Listed are 9 films with (100) faces together with their work function, surface energy, mean nearest-neighbour distance and density of states near the Fermi level. The values were calculated in Quantum ESPRESSO 7.5 with PBE.

```
crystal         crystal structure    film  work function (eV)  surface energy (J/m²)  mean nearest-neighbour distance (Å)  DOS within 0.2 eV of the Fermi level (states/eV per atom)
CaN2(100)                  I4/mmm   7.2 Å               2.512                  0.521                               1.6242                                                      0.485
HfGaNi2As(100)               I4mm   7.6 Å               3.956                  1.199                               2.3799                                                      0.690
NiPdSi2(100)               Pmn2_1   5.1 Å               4.500                  1.404                               2.3015                                                      0.389
NbPd3(100)                 I4/mmm   7.9 Å               4.660                  2.039                               2.6754                                                      0.940
Zr3Ti2N5(100)                C2/m  14.2 Å               2.809                  1.685                               2.1308                                                      0.478
Pt3W(100)                  I4/mmm   3.9 Å               5.501                  2.045                               2.6036                                                      0.890
Rh4Ru3(100)                  C2/m  13.4 Å               4.713                  2.632                               2.6272                                                      1.342
MnO2(100)                  rutile   6.7 Å               6.825                  0.892                               1.8558                                                      0.330
HfNb3N4(100)                 Imm2   6.0 Å               3.837                  2.386                               2.0849                                                      0.585
```

The highest density of states near the Fermi level in the table belongs to Rh4Ru3(100) (1.342 states/eV per atom), the lowest to MnO2(100) (0.330 states/eV per atom). For most pairs of crystals in the table, the one with the higher density of states near the Fermi level also has the larger mean nearest-neighbour distance. One departure from this pattern concerns CaN2(100) and NiPdSi2(100). The density of states near the Fermi level of CaN2(100) is higher (0.485 states/eV per atom against 0.389 states/eV per atom), while its mean nearest-neighbour distance is smaller (1.6242 Å against 2.3015 Å).